Listed below are the calculated Young's modulus, density, Poisson's ratio and volume per atom of 10 crystals of space group Pmn2_1 that contain sulfur. The calculations were done with PET-MAD-S 1.6+D3(BJ) in UPET.

```json
[
  {"crystal": "Bi2S2BrCl", "Young's modulus (GPa)": 31.17, "density (g/cm³)": 6.21, "Poisson's ratio": 0.282, "volume per atom (Å³)": 26.604},
  {"crystal": "In2SeS", "Young's modulus (GPa)": 51.54, "density (g/cm³)": 5.60, "Poisson's ratio": 0.242, "volume per atom (Å³)": 25.241},
  {"crystal": "NbIrS", "Young's modulus (GPa)": 168.09, "density (g/cm³)": 9.82, "Poisson's ratio": 0.322, "volume per atom (Å³)": 17.883},
  {"crystal": "IrPS", "Young's modulus (GPa)": 282.69, "density (g/cm³)": 9.10, "Poisson's ratio": 0.256, "volume per atom (Å³)": 15.530},
  {"crystal": "NbIr2BiS8", "Young's modulus (GPa)": 52.31, "density (g/cm³)": 6.37, "Poisson's ratio": 0.270, "volume per atom (Å³)": 20.492},
  {"crystal": "Sb2TeSI2", "Young's modulus (GPa)": 25.53, "density (g/cm³)": 5.52, "Poisson's ratio": 0.287, "volume per atom (Å³)": 32.924},
  {"crystal": "WMoSe3S", "Young's modulus (GPa)": 78.88, "density (g/cm³)": 7.56, "Poisson's ratio": 0.192, "volume per atom (Å³)": 20.081},
  {"crystal": "In4Se3S", "Young's modulus (GPa)": 39.19, "density (g/cm³)": 5.28, "Poisson's ratio": 0.278, "volume per atom (Å³)": 28.647},
  {"crystal": "Sb2SeSI2", "Young's modulus (GPa)": 28.17, "density (g/cm³)": 5.43, "Poisson's ratio": 0.271, "volume per atom (Å³)": 31.015},
  {"crystal": "In2TeS", "Young's modulus (GPa)": 46.16, "density (g/cm³)": 5.82, "Poisson's ratio": 0.247, "volume per atom (Å³)": 27.766}
]
```

The highest density in the table belongs to NbIrS, with 9.82 g/cm³, and the lowest density to In4Se3S, with 5.28 g/cm³. In most cases, a larger volume per atom goes together with a lower density.

The trend does not hold for Sb2TeSI2 and In4Se3S. Although Sb2TeSI2 has the larger volume per atom of the two (32.924 Å³ against 28.647 Å³), its density is higher than that of In4Se3S (5.52 g/cm³ against 5.28 g/cm³). Its larger volume per atom would make Sb2TeSI2 less dense, but its mean atomic mass of 109.5 u, against 91.0 u for In4Se3S, more than makes up for this. Density is mean atomic mass divided by volume per atom, which explains the result completely. For the 3 crystals that contain iridium, the mean density comes to 8.43 g/cm³. The other crystals give a mean of 5.92 g/cm³.

It should be kept in mind that such calculations cannot tell whether every one of these crystals can actually be made. Some are known only on paper.